This brief covers 11 crystals of three elements. For each, it gives Debye temperature and elastic constant C44. The values come from PET-OMat-S calculations run in UPET 0.3.1.

| crystal | elastic Debye temperature (K) | C44 (GPa) |
|---|---|---|
| GaInSb2 (P-4m2) | 205 | 28.1 |
| LiCo2O4 (spinel) | 540 | 69.1 |
| CoPdSi (half-Heusler) | 378 | 39.3 |
| Ti3NbN4 (Pm-3m) | 757 | 119.5 |
| CsCd4P3 (P4/mmm) | 185 | 7.1 |
| Sr2MgS3 (P-3m1) | 338 | 36.0 |
| Hg4Se3S (P3m1) | 152 | 13.2 |
| Zr3HfC4 (Pm-3m) | 624 | 147.2 |
| CoCu2Pt (P4mm) | 348 | 104.4 |
| Al2Co2Cu (R-3m) | 428 | 69.1 |
| Al3NiRu (I4mm) | 540 | 104.8 |

No crystal here exceeds Zr3HfC4 in elastic constant C44, at 147.2 GPa. None falls below CsCd4P3, at 7.1 GPa. The trend is positive. A higher Debye temperature usually comes with a higher elastic constant C44. Not every pair fits. For LiCo2O4, the Debye temperature is 540 K, higher than the 348 K of CoCu2Pt. Its elastic constant C44 of 69.1 GPa is lower than the 104.4 GPa of CoCu2Pt.